Band gaps computed for crystals of two elements

I calculated the band gaps of 13 crystals of two elements with RPBE, using PySCF, and the values are collected in the table below. The atomic positions and cells were taken from a prior r2SCAN relaxation. The mean atomic mass is not something I calculated. It follows directly from the formula.

```
crystal             mean atomic mass (u)  band gap (eV)
CsCl (CsCl type)                    84.2          5.500
SrSe (rock salt)                    83.3          2.650
ZnS (P6_3mc)                        48.7          2.312
ZnS (zinc blende)                   48.7          2.280
SnS2 (I-42d)                        60.9          2.077
Cs2O (R-3m)                         93.9          1.133
SiSn (zinc blende)                  73.4          0.607
Ta2S5 (Pbam)                        74.6          0.600
SiSn (wurtzite)                     73.4          0.278
SiSn (CsCl type)                    73.4          0.000
PtSb2 (Pa-3)                       146.2          0.000
ZnS (rock salt)                     48.7          0.000
PtBi2 (Pa-3)                       204.3          0.000
```

Mean atomic mass and band gap don't seem to be connected here in any obvious way. I find almost equal mean atomic masses for CsCl and SrSe, 84.2 u and 83.3 u, yet the band gap is 5.500 eV for one and 2.650 eV for the other.